Computed defect formation energy, maximum gap near the Fermi level, maximum shift of a host atom and outward shift of the neighbours of selected lithium vacancies in crystals that contain antimony

Listed are 7 lithium vacancies in crystals that contain antimony with their defect formation energy, maximum gap near the Fermi level, maximum shift of a host atom and outward shift of the neighbours, as calculated by PBEsol in VASP.

| crystal | crystal structure | defect | defect formation energy (eV) | max. gap near the Fermi level (eV) | max. shift of a host atom (Å) | mean outward shift of neighbours (Å) |
|---|---|---|---|---|---|---|
| Li6BiSb | R-3m | Li vacancy (next to 1 Bi, 10 Li and 3 Sb), −0.5% biaxial strain in the (0001) plane, cell of 31 atoms | 1.038 | 0.532 | 0.91 | −0.2 |
| Li7SbO6 | R3 | Li vacancy (site 3 of 3), cell of 27 atoms | 3.944 | 3.644 | 0.34 | 0.1 |
| Li3Sb | P6_3/mmc | Li vacancy (11-fold site), +2.4% biaxial strain in the (0001) plane, cell of 23 atoms | 0.859 | 0.696 | 0.26 | −0.1 |
| CaLiSb | P4/nmm | Li vacancy, +1% biaxial strain in the (001) plane, cell of 23 atoms | 1.571 | 0.730 | 0.16 | 0.0 |
| Li2NbSbO6 | R-3 | Li vacancy, cell of 39 atoms | 5.129 | 2.837 | 0.10 | 0.1 |
| Li2TaSbO6 | R3 | Li vacancy (site 1 of 2), cell of 39 atoms | 5.219 | 3.062 | 0.09 | 0.1 |
| Li6SbAsO8 | P2 | Li vacancy (site 3 of 6), cell of 31 atoms | 5.062 | 3.062 | 0.08 | 0.1 |

For the Li vacancy in Li6BiSb, a maximum shift of a host atom of 0.91 Å is obtained, the largest in the table. The smallest, 0.08 Å, is obtained for the Li vacancy in Li6SbAsO8. Crystals with a larger maximum shift of a host atom tend to have a lower defect formation energy, though not without exceptions. The tendency does not hold for the Li vacancy in Li6BiSb compared with the Li vacancy in Li3Sb. With maximum shift of a host atom values of 0.91 Å and 0.26 Å, their defect formation energies are 1.038 eV and 0.859 eV, so the defect formation energy of the Li vacancy in Li6BiSb is higher. A mean maximum shift of a host atom of 0.15 Å is obtained for the 4 crystals that contain oxygen, compared with 0.44 Å for the rest. The energies listed are for neutral defects, with the pure elements as the source and sink of atoms.